# Calculated mean nearest-neighbour distance and band gap of sheets that contain cadmium

This table holds calculated mean nearest-neighbour distance and band gap for 8 sheets that contain cadmium. The method was LDA, and the program was GPAW.

| crystal | mean nearest-neighbour distance (Å) | band gap (eV) |
|---|---|---|
| ZnCd3Br8 | 2.66 | 3.3 |
| CdCl2 | 2.59 | 4.0 |
| ZnCd3Cl8 | 2.51 | 4.0 |
| CdSnSe2 | 2.60 | 1.4 |
| CdBr2 | 2.73 | 3.3 |
| ZnCd3F8 | 2.12 | 3.7 |
| ZnCd3I8 | 2.87 | 2.2 |
| Cd2TeSe | 2.75 | 0.0 |

The mean nearest-neighbour distance hardly separates CdBr2 (2.73 Å) from Cd2TeSe (2.75 Å). The band gap does, at 3.3 eV and 0.0 eV. A larger mean nearest-neighbour distance usually goes with a smaller band gap in this table. Compare CdBr2 and CdSnSe2. CdBr2 has the larger mean nearest-neighbour distance, 2.73 Å against 2.60 Å. Its band gap, 3.3 eV, is still larger than the 1.4 eV of CdSnSe2.